Here are 12 crystals of space group R32. The columns show density and mean nearest-neighbour distance. These are calculated values. The method is SevenNet-l3i5, and the program is SevenNet. One column is not computed: the mean atomic mass. It is taken from the formula.

| crystal | density (g/cm³) | mean atomic mass (u) | mean nearest-neighbour distance (Å) |
|---|---|---|---|
| Sr2Au3Sb3O8 | 8.23 | 78.7 | 2.22 |
| GaIn3O6 | 6.80 | 51.0 | 2.11 |
| LuYAl2O6 | 6.72 | 41.4 | 1.97 |
| Ga3InO6 | 6.41 | 42.0 | 2.00 |
| AlGa3O6 | 5.67 | 33.2 | 1.92 |
| YAl2InO6 | 5.67 | 35.4 | 1.97 |
| LaAl2BO6 | 4.96 | 30.0 | 1.71 |
| GaInS3 | 4.45 | 56.1 | 2.51 |
| CaSc2NbO6 | 4.15 | 31.9 | 2.01 |
| Ca6Ti2CoNiO12 | 3.95 | 29.4 | 2.09 |
| LaSc3B4O12 | 3.71 | 25.5 | 1.54 |
| RbBe2BO3F2 | 2.80 | 22.3 | 1.62 |

GaInS3 has the largest mean nearest-neighbour distance in the table, at 2.51 Å. LaSc3B4O12 has the smallest, at 1.54 Å. The mean atomic mass tends to follow the mean nearest-neighbour distance. Crystals whose mean nearest-neighbour distance is larger mostly have a mean atomic mass that is higher. Ca6Ti2CoNiO12 and LuYAl2O6 break this trend. Ca6Ti2CoNiO12 has the larger mean nearest-neighbour distance of the two, 2.09 Å against 1.97 Å. Yet its mean atomic mass is lower: 29.4 u against 41.4 u. CaSc2NbO6 and YAl2InO6 break the tendency too. CaSc2NbO6 has the larger mean nearest-neighbour distance, with 2.01 Å against 1.97 Å. Yet its mean atomic mass is lower. It is 31.9 u, against 35.4 u for YAl2InO6. Some crystals in this list exist only on paper. Whether the others can all be made is not shown by these calculations.